This brief covers 12 crystals that contain potassium. For each, it gives maximum zone-centre phonon frequency without LO shift, bulk modulus, Young's modulus and minimum optical phonon frequency. The values come from MACE-MPA-0 calculations run in MACE.

```json
[
  {"crystal": "K4ZnAsP", "structure": "R3m", "max. phonon at Γ, no LO shift (cm⁻¹)": 380.86, "bulk modulus (GPa)": 15, "Young's modulus (GPa)": 20, "min. optical phonon at Γ (cm⁻¹)": 44.60},
  {"crystal": "Rb3K3Ag2O2", "structure": "P4mm", "max. phonon at Γ, no LO shift (cm⁻¹)": 240.02, "bulk modulus (GPa)": 13, "Young's modulus (GPa)": 25, "min. optical phonon at Γ (cm⁻¹)": 34.74},
  {"crystal": "Cs2K3AgTeO2", "structure": "P-4m2", "max. phonon at Γ, no LO shift (cm⁻¹)": 502.75, "bulk modulus (GPa)": 21, "Young's modulus (GPa)": 26, "min. optical phonon at Γ (cm⁻¹)": 34.58},
  {"crystal": "K2BaS2", "structure": "P-3m1", "max. phonon at Γ, no LO shift (cm⁻¹)": 191.30, "bulk modulus (GPa)": 24, "Young's modulus (GPa)": 31, "min. optical phonon at Γ (cm⁻¹)": 77.40},
  {"crystal": "KGa9Co2", "structure": "P6/mmm", "max. phonon at Γ, no LO shift (cm⁻¹)": 300.68, "bulk modulus (GPa)": 58, "Young's modulus (GPa)": 76, "min. optical phonon at Γ (cm⁻¹)": 26.66},
  {"crystal": "KLaRu2O6", "structure": "Amm2", "max. phonon at Γ, no LO shift (cm⁻¹)": 580.43, "bulk modulus (GPa)": 143, "Young's modulus (GPa)": 162, "min. optical phonon at Γ (cm⁻¹)": 88.80},
  {"crystal": "KVO2", "structure": "P4/mmm", "max. phonon at Γ, no LO shift (cm⁻¹)": 655.43, "bulk modulus (GPa)": 112, "Young's modulus (GPa)": 176, "min. optical phonon at Γ (cm⁻¹)": -455.37},
  {"crystal": "KLaTa2O6", "structure": "P4/mmm", "max. phonon at Γ, no LO shift (cm⁻¹)": 596.02, "bulk modulus (GPa)": 191, "Young's modulus (GPa)": 179, "min. optical phonon at Γ (cm⁻¹)": -37.71},
  {"crystal": "K2TaBiO6", "structure": "P4/mmm", "max. phonon at Γ, no LO shift (cm⁻¹)": 690.07, "bulk modulus (GPa)": 111, "Young's modulus (GPa)": 194, "min. optical phonon at Γ (cm⁻¹)": -154.17},
  {"crystal": "KLaSn2O6", "structure": "Pmm2", "max. phonon at Γ, no LO shift (cm⁻¹)": 704.49, "bulk modulus (GPa)": 148, "Young's modulus (GPa)": 208, "min. optical phonon at Γ (cm⁻¹)": 48.62},
  {"crystal": "KLaTi2O6", "structure": "P4/mmm", "max. phonon at Γ, no LO shift (cm⁻¹)": 735.43, "bulk modulus (GPa)": 181, "Young's modulus (GPa)": 249, "min. optical phonon at Γ (cm⁻¹)": -73.35},
  {"crystal": "K2TaSbO6", "structure": "P4/mmm", "max. phonon at Γ, no LO shift (cm⁻¹)": 770.70, "bulk modulus (GPa)": 157, "Young's modulus (GPa)": 267, "min. optical phonon at Γ (cm⁻¹)": 53.45}
]
```

The Young's modulus and the maximum zone-centre phonon frequency without LO shift tend to rise together. Crystals with a higher Young's modulus mostly have a higher maximum zone-centre phonon frequency without LO shift. The trend fails for K2BaS2 and K4ZnAsP. By Young's modulus, K2BaS2 is ahead: 31 GPa against 20 GPa. By maximum zone-centre phonon frequency without LO shift, the result is lower for K2BaS2: 191.30 cm⁻¹ against 380.86 cm⁻¹. KGa9Co2 and Cs2K3AgTeO2 form another exception. KGa9Co2 has the higher Young's modulus, at 76 GPa against 26 GPa. Yet its maximum zone-centre phonon frequency without LO shift is lower, at 300.68 cm⁻¹ against 502.75 cm⁻¹.

In the table below, a negative frequency denotes an imaginary one. A structure with an imaginary frequency is not stable in this form.